# Crystals of space group Pm: mean nearest-neighbour distance, maximum zone-centre phonon frequency without LO shift and Poisson's ratio

The mean nearest-neighbour distance, maximum zone-centre phonon frequency without LO shift and Poisson's ratio shown for the following 18 crystals of space group Pm were obtained by calculation, with MACE-MPA-0 as the method and MACE as the code.

| crystal | mean nearest-neighbour distance (Å) | max. phonon at Γ, no LO shift (cm⁻¹) | Poisson's ratio |
|---|---|---|---|
| Ge2BiSb3Te8 | 2.99 | 145.12 | 0.39 |
| Zn3Ag3Sn2 | 2.78 | 146.59 | 0.40 |
| In6As5P | 2.65 | 295.44 | 0.33 |
| Zr4W3MoSi8 | 2.49 | 440.45 | 0.31 |
| Al4Te2SeS | 2.48 | 378.68 | 0.29 |
| Ti4Ni3PtSi4 | 2.42 | 377.78 | 0.27 |
| Al3Ga2InP6 | 2.39 | 425.92 | 0.29 |
| CoNi2RuGe4 | 2.39 | 257.66 | 0.31 |
| NiAu2PtSi4 | 2.37 | 350.41 | 0.38 |
| Co3PdSi2Ge2 | 2.32 | 346.34 | 0.31 |
| CoNi5Ir2Si8 | 2.30 | 396.54 | 0.31 |
| Ga6As4PN | 2.30 | 457.18 | 0.29 |
| Hf2Ta3NbC6 | 2.25 | 662.09 | 0.24 |
| Hf5GeN8 | 2.01 | 698.30 | 0.31 |
| Ga5In3N8 | 2.00 | 642.26 | 0.26 |
| YScAl2N4 | 1.96 | 668.70 | 0.31 |
| HfSi3Ge2N8 | 1.79 | 946.99 | 0.35 |
| YBiH2O4 | 1.65 | 3674.14 | 0.31 |

As a rule, the maximum zone-centre phonon frequency without LO shift is lower where the mean nearest-neighbour distance is larger, though the trend is not strict. For Zr4W3MoSi8 and Co3PdSi2Ge2, the relation is reversed. The mean nearest-neighbour distance of Zr4W3MoSi8 is larger (2.49 Å against 2.32 Å), but its maximum zone-centre phonon frequency without LO shift is higher (440.45 cm⁻¹ against 346.34 cm⁻¹).